# Calculated minimum direct gaps of crystals of space group P6_3

Below are calculated values of the minimum direct gaps for 8 crystals of space group P6_3. The method is HSE06, and the program is VASP. The crystal structures had been relaxed with PBEsol before these calculations. The mean atomic mass is not a result of the calculations. It follows from the formula.

<table>
<tr><th>crystal</th><th>mean atomic mass (u)</th><th>minimum direct gap (eV)</th></tr>
<tr><td>SbI3</td><td>125.6</td><td>1.749</td></tr>
<tr><td>SiGeO4</td><td>27.5</td><td>6.377</td></tr>
<tr><td>SbCl3</td><td>57.0</td><td>4.202</td></tr>
<tr><td>HfTiO4</td><td>48.4</td><td>5.769</td></tr>
<tr><td>LiIO3</td><td>36.4</td><td>4.936</td></tr>
<tr><td>TiGeO4</td><td>30.7</td><td>6.123</td></tr>
<tr><td>SbBr3</td><td>90.4</td><td>3.064</td></tr>
<tr><td>GeSnO4</td><td>42.6</td><td>4.374</td></tr>
</table>

The table shows an inverse link. A larger minimum direct gap mostly comes with a lower mean atomic mass. Compare HfTiO4 with LiIO3. The minimum direct gap is larger for HfTiO4 (5.769 eV) than for LiIO3 (4.936 eV). Still, the mean atomic mass of HfTiO4 is higher, at 48.4 u against 36.4 u.